The table lists the outward shift of the neighbours and maximum gap near the Fermi level of 17 point defects in crystals that contain tellurium, calculated with PBE in VASP.

```
crystal	crystal structure	defect	mean outward shift of neighbours (Å)	max. gap near the Fermi level (eV)
Cs2Te3	Cmc2_1	Te vacancy (7-fold site), cell of 29 atoms	-0.301	0.478
SrMgTeSe	R3m	Te vacancy, cell of 27 atoms	-0.283	1.589
Cd4TeSe2S	P3m1	Se vacancy (site 1 of 2), cell of 31 atoms	-0.212	0.464
MgCdTe2	R3m	Te vacancy (next to 3 Cd and 1 Mg), cell of 27 atoms	-0.130	1.390
Zn2CdTe3	P3m1	Zn vacancy (site 2 of 2), cell of 23 atoms	-0.126	0.865
WTe2	–	W vacancy, sheet, cell of 35 atoms	-0.123	0.469
BiSbTe2Se	–	Se vacancy (next to 4 Bi and 2 Sb), sheet, cell of 19 atoms	-0.111	0.297
BiSbTe3	–	Sb-on-Te antisite (next to 2 Bi and 1 Sb), sheet, cell of 20 atoms	-0.109	0.670
MgTe	wurtzite	Mg vacancy, cell of 35 atoms	-0.060	2.142
Bi3SbTe6	–	Sb-on-Bi antisite (site 1 of 3), sheet, cell of 20 atoms	-0.056	0.747
Sc2GeTe4	I-4m2	Ge-on-Sc antisite (site 2 of 2), cell of 35 atoms	0.036	0.423
MgPbTeSe	R3m	Se-on-Pb antisite, cell of 28 atoms	0.078	0.582
MgZnCd2Te4	I-4	Mg-on-Zn antisite, cell of 32 atoms	0.102	1.198
GeSb2Te4	–	Sb-on-Ge antisite, sheet, cell of 28 atoms	0.154	0.459
Cs2Na2TeS	P4mm	Te-on-S antisite, cell of 24 atoms	0.163	2.096
ZnTe	I-4m2	Te-on-Zn antisite, −1.2% biaxial strain in the (001) plane, cell of 32 atoms	0.301	0.790
TeO2	P4_32_12	Te vacancy, cell of 23 atoms	0.688	1.270
```

Within this set, the maximum gap near the Fermi level and the outward shift of the neighbours vary largely independently of each other.